Crystals of three elements: bulk modulus, Debye temperature and shear modulus

This page collects calculated bulk modulus, Debye temperature and shear modulus for 10 crystals of three elements. The calculations used PBEsol as implemented in Quantum ESPRESSO.

```
crystal   structure  bulk modulus (GPa)  elastic Debye temperature (K)  shear modulus (GPa)
SrCd2As2      P-3m1                53.2                          250.5                30.04
Mg3PbSe4      P-43m                43.1                          112.5                 4.43
Y2AlN3        P-3m1               186.6                          600.1                96.86
K3NaCl4       Pm-3m                20.2                          249.4                10.86
CoRuSi2      P4/mmm               255.5                          500.4                89.26
Sr3SeS2       P-3m1                50.5                          309.3                32.68
SrCa3O4       Pm-3m               108.8                          584.9                72.94
Al3Ru4Si      Im-3m               238.2                          548.1               124.23
RbBiS2         R-3m                41.6                          229.9                23.64
RbLaS2         R-3m                40.6                          255.6                23.05
```

The highest Debye temperature in the table belongs to Y2AlN3 (600.1 K), the lowest to Mg3PbSe4 (112.5 K). The Debye temperature mostly follows the shear modulus. A crystal whose shear modulus is higher usually also has a higher Debye temperature. SrCd2As2 and RbLaS2 break the pattern. SrCd2As2 has the higher shear modulus, 30.04 GPa to 23.05 GPa, but its Debye temperature is lower, 250.5 K to 255.6 K.